## Values of shear modulus, transverse speed of sound, volume per atom and elastic constant C12 calculated for crystals of space group I-4

The table lists the shear modulus, transverse speed of sound, volume per atom and elastic constant C12 of 8 crystals of space group I-4, calculated with PET-MAD-S 1.6 in UPET 0.3.1.

| crystal | shear modulus (GPa) | transverse speed of sound (km/s) | volume per atom (Å³) | C12 (GPa) |
|---|---|---|---|---|
| Si4PbC5 | 148 | 5.2 | 11.66 | 95.8 |
| Si4SnC5 | 159 | 6.1 | 11.36 | 85.4 |
| Si4GeC5 | 171 | 6.7 | 10.66 | 84.5 |
| AlGaAg2S4 | 20 | 2.2 | 21.40 | 55.4 |
| AlGaAg2Se4 | 18 | 1.8 | 24.73 | 47.3 |
| CdAg2SiSe4 | 12 | 1.5 | 25.75 | 46.8 |
| Cd5Te4Se | 13 | 1.5 | 33.88 | 30.1 |
| Li2CdSiSe4 | 16 | 2.0 | 24.25 | 23.7 |

At the top of the shear modulus scale stands Si4GeC5 with 171 GPa, at the bottom CdAg2SiSe4 with 12 GPa. Ordered by transverse speed of sound, the crystals fall roughly into the same order of shear modulus. The trend does not hold for Li2CdSiSe4 relative to AlGaAg2Se4. The transverse speed of sound is higher for Li2CdSiSe4 (2.0 km/s) than for AlGaAg2Se4 (1.8 km/s), while the shear modulus is lower for Li2CdSiSe4 (16 GPa) than for AlGaAg2Se4 (18 GPa). The 3 crystals that contain carbon have a mean shear modulus of 159 GPa, the others one of 16 GPa.